# Computed values: volume per atom and effective electron mass of crystals of two elements

In this example, VASP 6.6.1 and r2SCAN+D4 were used to calculate the volume per atom and effective electron mass for 14 crystals of two elements, and the results are collected in the table below.

\begin{tabular}{lrr}
\hline
crystal & volume per atom (Å³) & electron mass (mₑ) \\
\hline
CdTe (zinc blende) & 34.8 & 0.1 \\
GaSb (wurtzite) & 28.5 & 0.1 \\
BiCl (C2/m) & 31.5 & 0.2 \\
Mg2C (antifluorite) & 13.1 & 0.3 \\
BP (zinc blende) & 11.5 & 0.3 \\
Rb2Te (antifluorite) & 51.7 & 0.3 \\
BSb (zinc blende) & 18.0 & 0.3 \\
KI (rock salt) & 43.9 & 0.3 \\
K2Se (antifluorite) & 37.4 & 0.3 \\
Rb2S (antifluorite) & 38.8 & 0.4 \\
TeBr2 (rutile) & 42.8 & 0.5 \\
SiO2 (P3\_221) & 12.4 & 0.5 \\
Bi2O3 (Fd-3m) & 17.4 & 0.5 \\
NaF (rock salt) & 11.9 & 0.6 \\
\hline
\end{tabular}

It is worth checking whether volume per atom and effective electron mass are related. For these crystals, no clear link can be seen. A quick scan shows that the volume per atom ranges from 11.5 Å³ for BP up to 51.7 Å³ for Rb2Te.